## Table of transverse speed of sound, shear modulus and density for crystals of space group Pm

This table holds calculated values for 11 crystals of space group Pm. It gives their transverse speed of sound, shear modulus and density. PET-MAD-S 1.6+D3(BJ) in UPET 0.3.1 was used.

```
crystal       transverse speed of sound (km/s)  shear modulus (GPa)  density (g/cm³)
TaSbO5                                     3.2                   68              6.7
Y2AlGa3In2N8                               3.1                   55              5.7
Mg3CdSe2S2                                 2.3                   18              3.4
YAlGa3In3N8                                3.3                   65              6.0
Hf3SiGe2N8                                 2.2                   33              7.0
In4TeS3                                    1.8                   19              5.5
Al4AsP3                                    4.1                   46              2.7
In10SbAsP8                                 2.4                   28              5.0
Al2In2SbAs2P                               2.6                   30              4.7
YScAl4N6                                   5.3                  126              4.5
Y3AlGa3InN8                                2.9                   47              5.4
```

The shear modulus and the transverse speed of sound tend to rise together. A higher shear modulus mostly goes with a higher transverse speed of sound. The tendency does not hold for TaSbO5 and Al4AsP3. The shear modulus of TaSbO5 is higher (68 GPa, against 46 GPa for Al4AsP3). Its transverse speed of sound is lower (3.2 km/s, against 4.1 km/s). Mean shear modulus of the 4 crystals that contain yttrium: 73 GPa. Mean shear modulus of the others: 35 GPa.